For 12 crystals that contain oxygen, the table gives the minimum direct gaps obtained from MS2 calculations in VASP 6.6.1. All calculations start from structures previously relaxed with LDA. From the formula alone follows the mean atomic mass, which is therefore not a calculated quantity.

```
crystal            mean atomic mass (u)  minimum direct gap (eV)
GaInBi2O6 (P-3m1)                  69.8                     0.55
Hf2NbIrO8 (Cmm2)                   64.2                     0.82
RbKSn2O3 (R-3m)                    58.6                     1.06
Cs2CdSe2O6 (R-3m)                  57.5                     4.59
Zn4CdSnO6 (R3)                     49.1                     1.76
RbKGe2O3 (R-3m)                    45.4                     1.49
LaYSc2O6 (P-3m1)                   41.4                     3.66
MgZn4CdO6 (R3)                     41.2                     0.97
ZrTiO4 (I-4m2)                     33.8                     3.02
TiGeO4 (P2_1)                      30.7                     4.80
TiO2 (Pbcn)                        26.6                     3.12
SiO2 (P4_12_12)                    20.0                     6.13
```

In general, a higher mean atomic mass goes with a smaller minimum direct gap in this table. An exception is Cs2CdSe2O6 against MgZn4CdO6: Cs2CdSe2O6 has the higher mean atomic mass of the two (57.5 u against 41.2 u), yet its minimum direct gap of 4.59 eV is larger than that of MgZn4CdO6 (0.97 eV). Likewise, LaYSc2O6 has a higher mean atomic mass than ZrTiO4 (41.4 u and 33.8 u, respectively), but the minimum direct gap of LaYSc2O6 is larger, at 3.66 eV against 3.02 eV.